Listed below are the maximum zone-centre phonon frequency without LO shift, formation energy and minimum optical phonon frequency of 7 crystals of two elements, as obtained from calculations at the PBE level with VASP.

| crystal | structure | max. phonon at Γ, no LO shift (cm⁻¹) | formation energy (eV/atom) | min. optical phonon at Γ (cm⁻¹) |
|---|---|---|---|---|
| Hf8O13 | R-3 | 740.26 | −3.116 | −62 |
| WO3 | P-42_1m | 1014.51 | −2.168 | 35 |
| In2S3 | R-3c | 320.19 | −0.517 | 59 |
| Ca3In2 | P4/mbm | 179.60 | −0.395 | 60 |
| Nb3Au | Pm-3n | 218.42 | −0.112 | 78 |
| Ta2Mo | Fmmm | 193.85 | −0.068 | 99 |
| SiGe | Pmma | 467.15 | 0.018 | 99 |

For most pairs of crystals in the table, the one with the higher minimum optical phonon frequency also has the higher formation energy. Where a phonon frequency in the table is listed as negative, it stands for an imaginary frequency, and the structure is accordingly not stable in this form.